### Surface energy and mean nearest-neighbour distance of films that contain chromium

The surface energy and mean nearest-neighbour distance of 16 films that contain chromium were calculated with PET-OMat-S, using UPET 0.3.1, and are collected in the table.

<table>
<tr><th>crystal</th><th>crystal structure</th><th>film</th><th>surface energy (J/m²)</th><th>mean nearest-neighbour distance (Å)</th></tr>
<tr><td>TaCr2(10-10)</td><td>P6_3/mmc</td><td>8.4 Å</td><td>3.11</td><td>2.4859</td></tr>
<tr><td>Cr2AlC(10-10)</td><td>P6_3/mmc</td><td>4.9 Å</td><td>2.56</td><td>2.1197</td></tr>
<tr><td>NbCrAlC(11-20)</td><td>P-6m2</td><td>7.4 Å</td><td>2.35</td><td>2.1766</td></tr>
<tr><td>CrSi(001)</td><td>P2_13</td><td>6.8 Å</td><td>2.16</td><td>2.3453</td></tr>
<tr><td>CrMoCN(11-20)</td><td>P3m1</td><td>8.3 Å</td><td>2.07</td><td>1.9880</td></tr>
<tr><td>CrFeCoSi(110)</td><td>F-43m</td><td>4.0 Å</td><td>2.07</td><td>2.3702</td></tr>
<tr><td>CrCo2Si(110)</td><td>Heusler</td><td>8.0 Å</td><td>2.06</td><td>2.3658</td></tr>
<tr><td>TaCrO4(100)</td><td>Cmmm</td><td>9.8 Å</td><td>2.00</td><td>1.9324</td></tr>
<tr><td>CrMoN2(10-10)</td><td>P6_3/mmc</td><td>12.0 Å</td><td>1.78</td><td>2.0343</td></tr>
<tr><td>Nb2Cr2CN(110)</td><td>P4mm</td><td>4.3 Å</td><td>1.72</td><td>2.0445</td></tr>
<tr><td>CrMo3N4(10-10)</td><td>P-3m1</td><td>12.3 Å</td><td>1.68</td><td>2.0920</td></tr>
<tr><td>NaCrS2(11-20)</td><td>R-3m</td><td>7.1 Å</td><td>0.72</td><td>2.4369</td></tr>
<tr><td>Sr2CrO4(001)</td><td>I4/mmm</td><td>19.1 Å</td><td>0.52</td><td>2.1105</td></tr>
<tr><td>Sr3CrN3(0001)</td><td>P6_3/m</td><td>10.4 Å</td><td>0.46</td><td>2.0980</td></tr>
<tr><td>CaCrO4(110)</td><td>I4_1/amd</td><td>7.8 Å</td><td>0.42</td><td>1.7764</td></tr>
<tr><td>CrCdSe2(11-20)</td><td>R3m</td><td>6.2 Å</td><td>0.33</td><td>2.5127</td></tr>
</table>

- The surface energy ranges from 0.33 J/m² for CrCdSe2(11-20) to 3.11 J/m² for TaCr2(10-10).
- No clear relation between mean nearest-neighbour distance and surface energy is apparent in this table.
- Cr2AlC(10-10) (2.1197 Å) and Sr2CrO4(001) (2.1105 Å) are nearly matched in mean nearest-neighbour distance. Their surface energy, by contrast, is 2.56 J/m² and 0.52 J/m², respectively.